# Computed distance to the site's neighbours and change in volume per atom for point defects in crystals that contain tin

You'll find 8 point defects in crystals that contain tin listed below together with their distance to the site's neighbours and change in volume per atom, each calculated with PBE using VASP.

\begin{tabular}{lrrrr}
\hline
crystal & crystal structure & defect & mean distance to neighbours (Å) & change in volume (\%) \\
\hline
Si4Ge3Sn & Pm & 16.7\% Bi & 2.713 & 4.42 \\
Sn2Pb2SeS3 & R3m & As-doped, cell of 32 atoms & 2.915 & -0.74 \\
Zn3Sn2PbP6 & P-4m2 & S-doped, cell of 24 atoms & 2.560 & 1.26 \\
Cd2SnO4 & Imma & In-doped, cell of 28 atoms & 2.166 & 0.34 \\
Si2Sn & I-4m2 & 12.5\% As & 2.526 & 2.18 \\
Si5Ge3Sn2 & R3m & 16.7\% As & 2.619 & 0.46 \\
SiGeSnN4 & Imma & Ga-doped, cell of 28 atoms & 2.077 & 0.55 \\
Sn3N4 & Fd-3m & 6.25\% O & 2.270 & 1.67 \\
\hline
\end{tabular}

The distance to the site's neighbours ranges from 2.077 Å for Ga-doped SiGeSnN4 up to 2.915 Å for As-doped Sn2Pb2SeS3. I can't see any clear relation between change in volume per atom and distance to the site's neighbours in this table.